# Table of electron affinity, ionisation energy and band gap: sheets that contain phosphorus

The table below gives the electron affinity, ionisation energy and band gap of 8 sheets that contain phosphorus. All values were calculated with LAK in VASP. Structural relaxation was done beforehand, with PBEsol.

| crystal | electron affinity (eV) | ionisation energy (eV) | band gap (eV) |
|---|---|---|---|
| AlFeP2S6 | 3.69 | 4.3 | 0.584 |
| PbP | 4.74 | 5.6 | 0.894 |
| SnPHSe3 | 3.74 | 5.4 | 1.685 |
| GeP | 3.72 | 6.0 | 2.271 |
| HgPSeS2 | 3.96 | 6.3 | 2.306 |
| SiP | 3.68 | 6.2 | 2.467 |
| SnPHS3 | 3.49 | 6.0 | 2.479 |
| SnPHO3 | 1.78 | 6.2 | 4.426 |

Crystals with a higher ionisation energy mostly have a larger band gap as well. The tendency does not hold for HgPSeS2 and SnPHS3. With 6.3 eV against 6.0 eV, HgPSeS2 has the higher ionisation energy, but with 2.306 eV against 2.479 eV, its band gap is smaller. Averaged over the 3 crystals that contain tin, the band gap is 2.863 eV. The remaining crystals give a mean of 1.704 eV. Of the crystals in the table, SnPHO3 has the largest band gap (4.426 eV) and AlFeP2S6 the smallest (0.584 eV).